What follows is a table of 8 films with (110) faces. For each, the electron affinity and minimum direct gap come from calculations with PBE+D4, carried out in CP2K. The atomic positions and cell shapes come from an earlier relaxation with PBEsol, a different method from the one used for the values themselves.

| crystal | crystal structure | film | electron affinity (eV) | minimum direct gap (eV) |
|---|---|---|---|---|
| NaCl(110) | rock salt | 9.9 Å | 2.0 | 4.26 |
| ZnCdTe2(110) | I-42d | 8.9 Å | 3.2 | 1.72 |
| InAs(110) | zinc blende | 4.3 Å | 3.6 | 1.60 |
| AlCuTe2(110) | I-42d | 4.2 Å | 3.7 | 1.80 |
| GaB2As3(110) | Cmc2_1 | 10.7 Å | 3.8 | 1.53 |
| GaP(110) | zinc blende | 7.7 Å | 4.2 | 1.82 |
| AlSb(110) | zinc blende | 17.4 Å | 4.3 | 1.28 |
| InP(110) | zinc blende | 18.7 Å | 4.3 | 1.00 |

As a rule of thumb, the minimum direct gap runs against the electron affinity here. A crystal whose electron affinity is larger mostly has a minimum direct gap that is smaller. The tendency does not hold everywhere. Compared with InAs(110), GaP(110) has a larger electron affinity (4.2 eV against 3.6 eV) but a larger minimum direct gap (1.82 eV against 1.60 eV).